**Table of minimum direct gaps for crystals that contain tin**

This entry covers 10 crystals that contain tin. Their minimum direct gaps come from LDA calculations run in CP2K. The structures used here come from an earlier relaxation with r2SCAN. The mean atomic mass needs no calculation, since the formula alone fixes it.

```
crystal	minimum direct gap (eV)	mean atomic mass (u)
SnSeS (Imma)	0.326	77
Si5Ge6Sn (Pm)	0.342	58
Cd2SnO4 (Pbam)	0.359	58
Si4Ge5Sn (Cm)	0.596	59
ZrSnSe2S2 (P-4)	1.034	72
TiCd2SnO6 (R3)	2.205	49
ZrSnPb2O6 (Pm)	2.352	72
ZrSnPb2O6 (Cm)	2.393	72
ZrSnPb2O6 (R3m)	2.813	72
SnPbF4 (C222_1)	3.136	67
```

No clear link between the mean atomic mass and the minimum direct gap shows up in these results. The minimum direct gap ranges from 0.326 eV for SnSeS up to 3.136 eV for SnPbF4.